**Work function, density of states near the Fermi level, surface energy and mean nearest-neighbour distance for films that contain niobium: calculated values**

For 21 films that contain niobium, we calculated work function, density of states near the Fermi level, surface energy and mean nearest-neighbour distance with r2SCAN as implemented in the unnamed plane-wave code, and the results are collected below.

| crystal | crystal structure | film | work function (eV) | DOS within 0.2 eV of the Fermi level (states/eV per atom) | surface energy (J/m²) | mean nearest-neighbour distance (Å) |
|---|---|---|---|---|---|---|
| Ta2NbW5(100) | I4/mmm | 6.8 Å | 4.80 | 0.9 | 3.314 | 2.73 |
| TaNb2N3(010) | Amm2 | 8.9 Å | 4.30 | 0.5 | 3.291 | 2.15 |
| TaNb3V2C6(100) | C2/m | 4.6 Å | 4.20 | 0.6 | 3.243 | 2.09 |
| NbC(110) | rock salt | 11.0 Å | 3.80 | 0.4 | 3.194 | 2.18 |
| Zr3NbC2N2(11-20) | R-3m | 8.1 Å | 2.85 | 0.4 | 3.074 | 2.18 |
| Nb2AlC(10-10) | P6_3/mmc | 13.4 Å | 4.06 | 0.5 | 2.976 | 2.32 |
| Ta6Nb(11-20) | R-3 | 12.3 Å | 4.20 | 1.3 | 2.874 | 2.75 |
| Nb2AsP(010) | Imm2 | 15.3 Å | 4.61 | 0.4 | 2.628 | 2.54 |
| ScNbB2(100) | Pmn2_1 | 9.5 Å | 3.48 | 0.5 | 2.555 | 2.07 |
| TaNbRu2(110) | P4/mmm | 4.3 Å | 4.41 | 0.9 | 2.488 | 2.61 |
| NbRh(101) | P4/mmm | 9.1 Å | 4.55 | 0.9 | 2.362 | 2.68 |
| Nb2Al3Ni(10-10) | P6_3/mmc | 4.4 Å | 4.11 | 0.8 | 2.235 | 2.51 |
| TiNb2N3(010) | Cmcm | 22.9 Å | 3.72 | 0.4 | 2.224 | 2.16 |
| MgNbPt2(110) | P4/mmm | 10.1 Å | 4.42 | 0.6 | 2.055 | 2.75 |
| Nb2SbC(11-20) | P6_3/mmc | 5.0 Å | 4.07 | 0.7 | 1.842 | 2.30 |
| TiTaNb2C4(110) | P4mm | 4.4 Å | 3.35 | 0.4 | 1.798 | 2.13 |
| Nb2Au3(110) | I4/mmm | 6.1 Å | 4.46 | 0.8 | 1.734 | 2.81 |
| HfTiNbN3(010) | Imm2 | 6.5 Å | 2.39 | 0.3 | 1.556 | 2.11 |
| NbCd3(111) | Cu3Au type | 9.8 Å | 4.12 | 0.9 | 1.412 | 2.89 |
| NbWO4(010) | Cmmm | 7.0 Å | 5.24 | 0.4 | 1.218 | 1.95 |
| NbS(10-10) | NiAs type | 14.1 Å | 4.15 | 0.6 | 0.902 | 2.46 |

The mean nearest-neighbour distance and the density of states near the Fermi level tend to go up together: where the mean nearest-neighbour distance is larger, the density of states near the Fermi level is mostly higher as well. The tendency does not hold for Nb2AsP(010) and TaNb3V2C6(100). The mean nearest-neighbour distance is 2.54 Å for Nb2AsP(010) and 2.09 Å for TaNb3V2C6(100), while the density of states near the Fermi level is 0.4 states/eV per atom and 0.6 states/eV per atom respectively, so the density of states near the Fermi level of Nb2AsP(010) is lower. For the mean nearest-neighbour distance, the extremes are NbCd3(111) (2.89 Å) and NbWO4(010) (1.95 Å).